Calculated density of states near the Fermi level and defect formation energy of point defects in crystals that contain tantalum

This section treats 16 point defects in crystals that contain tantalum. The table gives their density of states near the Fermi level and defect formation energy, each computed with PBE+D3(BJ) in the unnamed plane-wave code.

```
crystal,crystal structure,defect,DOS within 0.4 eV of the Fermi level (states/eV per atom),defect formation energy (eV)
TaWS4,Cm,"Ta interstitial, cell of 37 atoms",0.130,-1.82
TaMoSeS3,P3m1,"Ta vacancy, cell of 23 atoms",0.203,4.14
Ta2PdSe3S3,Cm,"Ta vacancy (next to 3 S and 4 Se), cell of 26 atoms",0.258,5.78
TaWSe3S,P3m1,"Cu interstitial, cell of 25 atoms",0.279,0.59
TaMoS4,P-6m2,"Ta vacancy, +1% biaxial strain in the (0001) plane, cell of 23 atoms",0.295,5.62
HfTaSeS3,P3m1,"H interstitial, cell of 25 atoms",0.317,0.33
TaSnS4,P2/m,"Sn interstitial, cell of 25 atoms",0.323,0.30
TaSnSe2S2,Pm,"S-on-Se antisite (next to 2 Sn and 1 Ta), cell of 24 atoms",0.324,-0.39
TaMo3Se2S6,Pm,"S vacancy (site 5 of 6), cell of 23 atoms",0.349,3.59
TaSnSe4,P2/m,"Ta vacancy, cell of 23 atoms",0.377,3.69
Ta2WMoS8,Cm,"Ta vacancy (site 1 of 2), cell of 23 atoms",0.393,6.14
TaMoSe4,P-6m2,"Ta interstitial, cell of 25 atoms",0.433,0.87
TiTaMo2S8,Pmm2,"S vacancy (next to 2 Mo and 1 Ti), cell of 23 atoms",0.453,2.61
TaMoTeS3,P3m1,"Te-on-Mo antisite, cell of 24 atoms",0.472,4.19
TaWSe2S2,P3m1,"Ta-on-W antisite, cell of 24 atoms",0.474,-0.76
HfTaTeSe3,Pm,"Se vacancy (site 4 of 6), cell of 23 atoms",0.499,3.66
```

In this table the defect formation energy and the density of states near the Fermi level show no clear relation. The mean density of states near the Fermi level is 0.328 states/eV per atom among the 13 crystals that contain sulfur and 0.436 states/eV per atom among the others. All defects here carry no charge. Their energies assume that atoms are exchanged with the pure elements.